The table lists elastic constant C11, elastic constant C12, Poisson's ratio and elastic constant C44 for 16 crystals of space group I4_1md. All values were calculated with SevenNet-l3i5 in SevenNet.

<table>
<tr><th>crystal</th><th>C11 (GPa)</th><th>C12 (GPa)</th><th>Poisson's ratio</th><th>C44 (GPa)</th></tr>
<tr><td>NbN</td><td>552.7</td><td>196</td><td>0.2738</td><td>109.48</td></tr>
<tr><td>AlIrO4</td><td>455.9</td><td>76</td><td>0.3099</td><td>119.04</td></tr>
<tr><td>TiMoN</td><td>437.7</td><td>152</td><td>0.3242</td><td>73.47</td></tr>
<tr><td>TiSiO4</td><td>419.0</td><td>41</td><td>0.2792</td><td>139.94</td></tr>
<tr><td>HfNbO4</td><td>398.0</td><td>53</td><td>0.3533</td><td>56.46</td></tr>
<tr><td>HfVO4</td><td>396.5</td><td>34</td><td>0.3082</td><td>78.96</td></tr>
<tr><td>HfGeO4</td><td>383.8</td><td>21</td><td>0.2923</td><td>106.81</td></tr>
<tr><td>GaIrO4</td><td>369.1</td><td>70</td><td>0.3303</td><td>91.65</td></tr>
<tr><td>CrFeB2</td><td>364.9</td><td>232</td><td>0.3020</td><td>141.75</td></tr>
<tr><td>InIrO4</td><td>338.3</td><td>54</td><td>0.3699</td><td>64.14</td></tr>
<tr><td>NbP</td><td>325.9</td><td>173</td><td>0.2782</td><td>100.08</td></tr>
<tr><td>SiCO4</td><td>313.9</td><td>75</td><td>0.3128</td><td>112.89</td></tr>
<tr><td>TaAs</td><td>286.4</td><td>185</td><td>0.3303</td><td>72.47</td></tr>
<tr><td>NbAs</td><td>269.9</td><td>169</td><td>0.3232</td><td>73.73</td></tr>
<tr><td>LaIrGe</td><td>126.5</td><td>83</td><td>0.4139</td><td>13.91</td></tr>
<tr><td>LaAlGe</td><td>111.4</td><td>54</td><td>0.3052</td><td>36.42</td></tr>
</table>

Sort the crystals by elastic constant C44. The Poisson's ratio then mostly falls along the list. So a higher elastic constant C44 tends to go with a lower Poisson's ratio. Compare GaIrO4 with LaAlGe. GaIrO4 has the higher elastic constant C44: 91.65 GPa against 36.42 GPa. Its Poisson's ratio is higher, though: 0.3303 against 0.3052. The highest Poisson's ratio in the table belongs to LaIrGe. The lowest belongs to NbN.